The numbers below are calculated, not measured. They give minimum direct gaps for 12 crystals that contain niobium, from PBE runs in PySCF 2.15.1. I didn't relax the structures with the method used here. They had been relaxed with PBEsol beforehand. The mean atomic mass is not a result of the runs. It comes from the formula.

| crystal | structure | minimum direct gap (eV) | mean atomic mass (u) |
|---|---|---|---|
| NbGaO4 | P-4m2 | 2.29 | 37.8 |
| Ba2NbAlO6 | P4/mmm | 0.78 | 49.1 |
| TaNbCu6Te8 | P-42m | 1.29 | 104.7 |
| KNbO3 | R3m | 3.03 | 36.0 |
| KNbO3 | P4mm | 2.44 | 36.0 |
| NaNbO3 | Amm2 | 2.96 | 32.8 |
| TaNbCu6S8 | P-42m | 1.97 | 57.0 |
| NbFeSb | half-Heusler | 1.10 | 90.2 |
| TaNbCu6Se8 | P-42m | 1.69 | 80.4 |
| NbInO4 | P-4m2 | 2.29 | 45.3 |
| NbAlO4 | P-4m2 | 2.19 | 30.6 |
| RbNbO3 | P4mm | 2.66 | 45.3 |

Crystals with a larger minimum direct gap mostly have a lower mean atomic mass. It's a tendency, not a rule. It doesn't hold for every pair. RbNbO3 has a minimum direct gap of 2.66 eV and NbAlO4 one of 2.19 eV. Still, the mean atomic mass of RbNbO3 (45.3 u) is higher than that of NbAlO4 (30.6 u). For minimum direct gap, KNbO3 (R3m) is at the top with 3.03 eV. Ba2NbAlO6 is at the bottom with 0.78 eV. I split the table. The 8 crystals that contain oxygen average 2.33 eV in minimum direct gap. The remaining ones average 1.51 eV.